Calculated change in volume per atom, maximum gap near the Fermi level and distance to the site's neighbours of silicon-doped crystals

Below are 14 silicon-doped crystals. For each one, VASP calculations at the LDA level give the change in volume per atom, maximum gap near the Fermi level and distance to the site's neighbours shown.

```
crystal     crystal structure                      defect  change in volume (%)  max. gap near the Fermi level (eV)  mean distance to neighbours (Å)
Al3GaSb4                P-4m2  Si-doped, cell of 32 atoms                  -1.6                                 0.8                           2.4254
YAlGaN3                    Cm  Si-doped, cell of 36 atoms                  -1.4                                 2.0                           1.7592
YScAl2N4                 P2/m  Si-doped, cell of 32 atoms                  -1.1                                 0.4                           2.0472
InB2N3               P6_3/mcm  Si-doped, cell of 36 atoms                   0.8                                 1.1                           1.6522
ZnGeP2                  I-42d  Si-doped, cell of 32 atoms                  -0.6                                 1.0                           2.2555
Al2InN3                Cmc2_1  Si-doped, cell of 24 atoms                  -0.2                                 1.6                           1.7941
Ga3As2P                  P3m1  Si-doped, cell of 36 atoms                  -0.3                                 0.5                           2.3493
Al3SbAsP                 P3m1  Si-doped, cell of 24 atoms                   0.5                                 0.4                           2.4106
GaAlSb2                 P-4m2  Si-doped, cell of 32 atoms                   0.5                                 0.2                           2.6283
GaAlP2                   P3m1  Si-doped, cell of 36 atoms                   0.4                                 1.0                           2.3647
AlInAsP                   R3m  Si-doped, cell of 28 atoms                  -2.4                                 1.0                           2.3341
Al4InSbAs4               Imm2  Si-doped, cell of 30 atoms                  -0.2                                 0.7                           2.5068
Al5GaSb6                 P3m1  Si-doped, cell of 36 atoms                   0.1                                 0.5                           2.6336
Al2CdS4                   I-4  Si-doped, cell of 35 atoms                   0.9                                 2.7                           2.1393
```

The maximum gap near the Fermi level and the distance to the site's neighbours mostly move in opposite directions: where the maximum gap near the Fermi level is larger, the distance to the site's neighbours is usually smaller. Si-doped GaAlP2 does not fit this tendency: its maximum gap near the Fermi level is larger than that of Si-doped YScAl2N4 (1.0 eV against 0.4 eV), yet its distance to the site's neighbours is larger, 2.3647 Å against 2.0472 Å.

Of all entries, Si-doped Al2CdS4 shows the largest maximum gap near the Fermi level (2.7 eV) and Si-doped GaAlSb2 the smallest (0.2 eV). The 5 crystals that contain antimony have a mean maximum gap near the Fermi level of 0.5 eV. The others average 1.3 eV.